### Density, mean nearest-neighbour distance and minimum direct gap of crystals of three elements

Density, mean nearest-neighbour distance and minimum direct gap were calculated for 7 crystals of three elements with PBE in SIESTA 5.4.2 and are collected below. Mean atomic mass is not a calculated result. It follows from the formula.

\begin{tabular}{lrrrr}
\hline
crystal & mean atomic mass (u) & density (g/cm³) & mean nearest-neighbour distance (Å) & minimum direct gap (eV) \\
\hline
NbTlO4 (Cmmm) & 60 & 7.22 & 2.0397 & 0.948 \\
Ba2SnO4 (I4/mmm) & 65 & 6.29 & 2.2674 & 2.434 \\
WSnO5 (I4mm) & 55 & 4.67 & 1.8749 & 1.687 \\
Nb3Al3N8 (P-6) & 34 & 3.92 & 1.8871 & 1.219 \\
Na3AuCl4 (I4/mmm) & 51 & 3.68 & 2.8367 & 2.102 \\
AlHO2 (Pa-3) & 15 & 3.58 & 1.3873 & 5.153 \\
K2TeCl6 (Fm-3m) & 46 & 2.63 & 2.8067 & 2.612 \\
\hline
\end{tabular}

In most rows a higher density goes with a higher mean atomic mass. NbTlO4 and Ba2SnO4 go against the trend. Density: 7.22 g/cm³ and 6.29 g/cm³. Mean atomic mass: 60 u and 65 u, so the mean atomic mass of NbTlO4 is lower. Although the atoms of Ba2SnO4 are heavier than those of NbTlO4, Ba2SnO4 is less dense, because each atom takes up more room (17.3 Å³ against 13.8 Å³). NbTlO4 has the highest density in the table, 7.22 g/cm³. K2TeCl6 has the lowest, 2.63 g/cm³.